### Calculated formation energy, lattice parameter a, shear modulus and elastic constant C12 of crystals of the CsCl type

Calculated values of formation energy, lattice parameter a, shear modulus and elastic constant C12 are reported here for 7 crystals of the CsCl type. All calculations used PET-OMat-S as implemented in UPET.

| crystal | formation energy (eV/atom) | a (Å) | shear modulus (GPa) | C12 (GPa) |
|---|---|---|---|---|
| VMn | −0.3127 | 2.8727 | 115.27 | 112 |
| AlRu | −0.6264 | 3.0051 | 95.85 | 151 |
| TiCu | −0.0545 | 3.0759 | 36.82 | 113 |
| TiOs | −0.7225 | 3.0959 | 132.68 | 143 |
| HfCo | −0.3997 | 3.1580 | 61.20 | 98 |
| HfCu | −0.1003 | 3.2336 | 29.14 | 114 |
| ZrCu | −0.1196 | 3.2647 | 23.69 | 108 |

The data show a tendency for formation energy to decrease as shear modulus increases: entries with a higher shear modulus mostly have a lower formation energy. TiCu and ZrCu do not follow this tendency. TiCu has the higher shear modulus (36.82 GPa against 23.69 GPa), but its formation energy is higher (−0.0545 eV/atom against −0.1196 eV/atom). Of all entries, TiCu shows the highest formation energy (−0.0545 eV/atom) and TiOs the lowest (−0.7225 eV/atom). Replacing one element by the next member of its group does not shift the formation energy consistently: TiCu −0.0545 eV/atom, ZrCu −0.1196 eV/atom, HfCu −0.1003 eV/atom. Separating the 3 crystals that contain copper from the others gives mean formation energies of −0.0915 eV/atom and −0.5153 eV/atom, respectively.